Minimum direct gaps of crystals of space group Imm2

This table holds calculated minimum direct gaps of 12 crystals of space group Imm2. Method: PBEsol, program: VASP. Structures had been relaxed with PBE before these calculations. Mean atomic mass is fixed by the formula, so it is not a result of these calculations.

| crystal | mean atomic mass (u) | minimum direct gap (eV) |
|---|---|---|
| CsTlIF2 | 100.4 | 2.0 |
| PtSnSe2S2 | 89.3 | 0.6 |
| CsTlClF2 | 82.1 | 2.7 |
| In7AsP6 | 76.0 | 0.2 |
| AlGa3InP5 | 50.6 | 1.3 |
| SiGe | 50.4 | 1.0 |
| BaSrZr2O6 | 50.3 | 3.5 |
| AlGa3InN5 | 42.1 | 1.1 |
| Zr3Si3N8 | 33.6 | 1.3 |
| Li3SnC2 | 27.3 | 0.8 |
| Al3B2P5 | 25.7 | 0.5 |
| Li3SiC2 | 12.2 | 1.3 |

Minimum direct gap ranges from 0.2 eV for In7AsP6 to 3.5 eV for BaSrZr2O6. Here the mean atomic mass says little about the minimum direct gap. AlGa3InP5 and BaSrZr2O6 have nearly the same mean atomic mass, 50.6 u and 50.3 u, but their minimum direct gap differs clearly: 1.3 eV against 3.5 eV.